The table below lists the maximum zone-centre phonon frequency without LO shift, Young's modulus, Poisson's ratio and longitudinal speed of sound of 10 crystals that contain zinc, calculated with PBEsol in the unnamed plane-wave code.

```
crystal,"max. phonon at Γ, no LO shift (cm⁻¹)",Young's modulus (GPa),Poisson's ratio,longitudinal speed of sound (km/s)
ZnIn2 (fluorite),138.24,36.64,0.38,3.077
ZnCd3Te4 (P3m1),180.35,40.66,0.34,3.285
ZnCdHgSe3 (Imm2),201.54,48.61,0.35,3.503
ZnAg2GeTe2Se2 (P1),243.61,46.91,0.35,3.560
Zn3Hg2Se5 (Imm2),220.89,58.49,0.33,3.633
Sr2ZnAsP (Cmc2_1),259.89,75.93,0.25,4.463
ScZnCu (Cmcm),238.19,114.35,0.31,5.102
Ca3ZnO (Pm-3m),276.91,84.53,0.22,5.603
ZnGa2SnN4 (I-42m),653.17,214.68,0.29,6.606
Mn2ZnO6 (P-31m),660.14,188.49,0.31,7.006
```

Poisson's ratio and longitudinal speed of sound run roughly against each other: the crystals with a higher Poisson's ratio mostly have a lower longitudinal speed of sound. Exceptions exist, such as Mn2ZnO6 compared with Sr2ZnAsP. The Poisson's ratio of Mn2ZnO6 (0.31) is higher than that of Sr2ZnAsP (0.25), but its longitudinal speed of sound (7.006 km/s) is higher than 4.463 km/s. The mean Poisson's ratio is 0.34 for the 3 crystals that contain selenium and 0.30 for all others in the table. The lowest Poisson's ratio is obtained for Ca3ZnO (0.22) and the highest Poisson's ratio for ZnIn2 (0.38).